Calculations with PBE in the unnamed code provided the density and volume per atom for the 11 crystals that contain potassium in the following table. The column of mean atomic mass derives from the chemical formula rather than from the calculations.

| crystal | structure | density (g/cm³) | mean atomic mass (u) | volume per atom (Å³) |
|---|---|---|---|---|
| KBr | R3m | 1.92 | 59.5 | 51.49 |
| KNa | Pmma | 0.94 | 31.0 | 54.56 |
| K3RuW | P4/mmm | 3.32 | 80.4 | 40.27 |
| KRh | P6/mmm | 5.65 | 71.0 | 20.88 |
| KAu2H | P4/mmm | 7.97 | 108.5 | 22.61 |
| KI2 | rutile | 2.81 | 97.6 | 57.77 |
| K2MnRu2 | Ibam | 4.68 | 67.1 | 23.79 |
| KAs2 | Immm | 3.21 | 63.0 | 32.56 |
| KSr | wurtzite | 1.63 | 63.4 | 64.43 |
| K3ScSi | P6/mmm | 1.30 | 38.1 | 48.66 |
| KW3 | P6_3/mmc | 7.73 | 147.7 | 31.71 |

Of all entries, KSr has the largest volume per atom (64.43 Å³) and KRh the smallest (20.88 Å³). In general, a higher density goes with a smaller volume per atom in this table, though not in every case. For KI2 and K3ScSi, the tendency is reversed. Although KI2 has the higher density (2.81 g/cm³ against 1.30 g/cm³), its volume per atom of 57.77 Å³ is larger than that of K3ScSi, 48.66 Å³. Why is KI2 denser than K3ScSi despite more room per atom? Its atoms weigh 97.6 u on average, against 38.1 u for K3ScSi, and that accounts for the difference.